Tabulated maximum zone-centre phonon frequency without LO shift, Young's modulus and minimum optical phonon frequency for crystals of space group C2/m

The following table gives the calculated maximum zone-centre phonon frequency without LO shift, Young's modulus and minimum optical phonon frequency of 10 crystals of space group C2/m. The calculations were carried out with PET-MAD-S 1.6 in UPET 0.3.1.

```
crystal,"max. phonon at Γ, no LO shift (cm⁻¹)",Young's modulus (GPa),min. optical phonon at Γ (cm⁻¹)
ZrTi5N6,595,368.69,161.5
Hf6C5,659,349.14,123.7
W3Mo4,217,274.60,133.6
YAlN2,735,238.60,-102.4
V2SeS,407,207.63,-144.4
NaCo2AgO4,579,148.23,57.7
Ge3SnTe4,152,72.60,-82.4
Pb6TeSe2S3,188,55.60,30.9
InCuTe2,145,50.13,39.2
Ga6SbPS4,260,42.25,-37.3
```

As a rule, though not without exceptions, the crystals with the higher Young's moduli are also those with the higher maximum zone-centre phonon frequencies without LO shift. An exception is provided by W3Mo4 and NaCo2AgO4. The Young's modulus is higher for W3Mo4, at 274.60 GPa compared with 148.23 GPa, yet the maximum zone-centre phonon frequency without LO shift of W3Mo4 is lower, at 217 cm⁻¹ compared with 579 cm⁻¹. When the 3 crystals that contain tellurium are taken separately, their Young's moduli average 59.44 GPa. The other crystals average 232.73 GPa.

In the table, imaginary phonon frequencies are listed as negative values, and any such value indicates that the structure is not stable in the form considered. Not all of the crystals considered here are necessarily accessible in practice. Calculations of this kind do not decide that question, and some of the crystals exist only on paper.